Here we compare densities of states near the Fermi level for 7 crystals that contain arsenic. The values come from calculations with LDA+SOC, run in GPAW. The structures were relaxed beforehand with PBEsol, a different method. The calculations do not give the mean atomic mass. It follows directly from the formula.

| crystal | mean atomic mass (u) | DOS within 0.2 eV of the Fermi level (states/eV per atom) |
|---|---|---|
| BaPd2As2 (I4/mmm) | 100 | 0.44 |
| Cu2As (P4/nmm) | 67 | 0.32 |
| Cu2AsF (P-4m2) | 55 | 0.24 |
| AlGaAsN (P3m1) | 46 | 0.14 |
| GaInSbAs (P3m1) | 95 | 0.11 |
| GaInAsN (P3m1) | 68 | 0.10 |
| GaBAs2 (P3m1) | 58 | 0.06 |

At the top of the range is BaPd2As2, with the highest density of states near the Fermi level: 0.44 states/eV per atom. At the bottom is GaBAs2, with 0.06 states/eV per atom. In this table, density of states near the Fermi level and mean atomic mass show no clear relation. Of the crystals listed, 4 contain gallium. On average their density of states near the Fermi level is 0.10 states/eV per atom, against 0.33 states/eV per atom for the rest.